## Calculated band gaps of crystals that contain indium

We calculated the band gaps of 13 crystals that contain indium with PBEsol0, using VASP 6.6.1, and collected the results in the table. Before these calculations, the structures had been relaxed with a different method, PBE. Mean atomic masses were taken from the formulas, not from the calculations. Not all of these crystals may be possible to make, and calculations of this kind cannot decide that. Some exist only on paper.

| crystal | structure | band gap (eV) | mean atomic mass (u) |
|---|---|---|---|
| Al3Ga3In2As6N2 | C2 | 0.000 | 62.3 |
| InAs | zinc blende | 0.704 | 94.9 |
| GaInAs2 | P-4m2 | 0.894 | 83.6 |
| In8Te6SeS | Cmm2 | 1.061 | 112.2 |
| Al5GaIn2As6N2 | Cm | 1.161 | 57.0 |
| InB3P4 | P-43m | 1.257 | 33.9 |
| Sc2GaInCd2C4 | I-42m | 1.708 | 54.7 |
| GaInCu2S4 | I-4 | 2.117 | 55.0 |
| AlGaInN3 | P3m1 | 2.515 | 42.3 |
| LiInO2 | P-6m2 | 2.613 | 38.4 |
| Al3GaIn2N6 | P3m1 | 2.808 | 38.7 |
| Al7InN8 | Pm | 4.459 | 26.0 |
| CaIn2Si2O8 | P-3c1 | 5.121 | 34.9 |

CaIn2Si2O8 has the largest band gap, 5.121 eV, and Al3Ga3In2As6N2 the smallest, 0.000 eV. There is a clear tendency in the table. Crystals whose band gap is larger usually have a mean atomic mass that is lower. Al3Ga3In2As6N2 and In8Te6SeS break the rule: In8Te6SeS has a larger band gap (1.061 eV against 0.000 eV) and still a higher mean atomic mass (112.2 u against 62.3 u). Take the 4 crystals that contain arsenic. Their mean band gap is 0.690 eV, against 2.629 eV for the others.